### Data on crystals of four elements: formation energies

Listed here are 16 crystals of four elements together with their formation energies, which were computed with PBE+D3(BJ) using GPAW. The mean atomic mass listed in the table is not a result of the calculations but follows directly from the chemical formula.

```
crystal            mean atomic mass (u)  formation energy (eV/atom)
CrWGe2Te6 (R3)                      115                       0.009
Sb2TeSeS (Pm)                        96                      -0.220
Bi2Sb2As3Br3 (Cm)                   113                      -0.221
ZnHgPI (P3m1)                       106                      -0.249
Sn4TeSeS6 (Pm)                       73                      -0.450
Sb2AsPF (C2/m)                       74                      -0.451
Nb2Pt3Se9S (P3m1)                   101                      -0.536
ZrHfTa2Te8 (P2/m)                   138                      -0.574
Nb2W2Se7S (Pm)                       95                      -0.751
W2Mo2Se5S3 (P3m1)                    88                      -0.756
HfSn3SeS7 (P3m1)                     70                      -0.812
ZrWSe2S2 (P3m1)                      83                      -0.976
Ti4Te3SeS4 (P3m1)                    65                      -1.138
Hf2TaSeS5 (P3m1)                     86                      -1.444
ZrTiBr3Cl3 (P31m)                    61                      -1.687
V2WMoO10 (P-4)                       39                      -2.131
```

In general, a higher formation energy goes along with a higher mean atomic mass in this set. This is not without exceptions. Sb2TeSeS, whose formation energy of -0.220 eV/atom is higher than that of ZrHfTa2Te8 (-0.574 eV/atom), has a mean atomic mass of 96 u, which is lower than the 138 u of ZrHfTa2Te8.

Another case of this kind is found in Sn4TeSeS6 and Nb2W2Se7S. At -0.450 eV/atom, the formation energy of Sn4TeSeS6 is higher than the -0.751 eV/atom of Nb2W2Se7S, but the mean atomic mass of Sn4TeSeS6, 73 u, is lower than the 95 u of Nb2W2Se7S. The 3 crystals that contain antimony have a mean formation energy of -0.297 eV/atom, while the remaining ones average -0.884 eV/atom. Of all the crystals in the table, CrWGe2Te6 shows the highest formation energy (0.009 eV/atom) and V2WMoO10 the lowest (-2.131 eV/atom).

It should be kept in mind that calculations like these leave open whether all of the crystals can be made, as some exist only on paper.